The calculations cover 9 crystals of four elements. They were run with PET-OMat-S in UPET. The table collects the resulting volume per atom and density. The mean atomic mass is not a calculated result. It follows directly from the formula.

```
crystal               mean atomic mass (u)  volume per atom (Å³)  density (g/cm³)
MnInNiCu (P4/mmm)                     73.0                 14.27            8.492
Mn3Ga2InNi6 (P-3m1)                   64.3                 12.68            8.415
TiTaAlC (P-3m1)                       67.0                 14.28            7.784
AlCd3Ni3As (Pmm2)                     76.9                 16.22            7.874
Mn2NiAuSb2 (P-62m)                   101.5                 18.71            9.009
LaInPtSi2 (Pmm2)                     101.0                 20.55            8.163
CdSnSeS (Pmm2)                        85.5                 32.15            4.418
Al2Ga3Sb2As3 (I-4m2)                  73.1                 26.22            4.631
ZnCr4CoO8 (F-43m)                     32.9                 10.91            5.006
```

The volume per atom and the mean atomic mass tend to go together. A larger volume per atom mostly comes with a higher mean atomic mass. One exception is CdSnSeS against Mn2NiAuSb2. CdSnSeS has the larger volume per atom (32.15 Å³ against 18.71 Å³). Yet its mean atomic mass is lower: 85.5 u against 101.5 u. The largest volume per atom in the table is that of CdSnSeS. The smallest is that of ZnCr4CoO8.